The table lists maximum atomic spin moment and gap between filled and empty levels for 7 nitrogen-doped crystals that contain oxygen. All values were calculated with LDA in SIESTA 5.4.2. Structure relaxation used a different method: r2SCAN.

| crystal | crystal structure | defect | max. spin moment of an atom (μB) | gap between filled and empty levels (eV) |
|---|---|---|---|---|
| SiO2 | P4_2/mnm | N-doped, cell of 24 atoms | 0.73 | 0.426 |
| Na4SeSO8 | F222 | N-doped, cell of 28 atoms | 0.79 | 0.384 |
| PbO2 | Pbcn | N-doped, cell of 24 atoms | 0.92 | 0.000 |
| YPO4 | I4_1/amd | N-doped, cell of 36 atoms | 0.65 | 0.228 |
| Zn2Sn3O8 | P6_3mc | N-doped, cell of 26 atoms | 0.69 | 0.165 |
| SnO2 | P4_2/mnm | N-doped, cell of 48 atoms | 0.75 | 0.710 |
| LiAsO3 | R-3 | N-doped, cell of 40 atoms | 0.82 | 0.884 |

No clear trend links the maximum atomic spin moment to the gap between filled and empty levels here.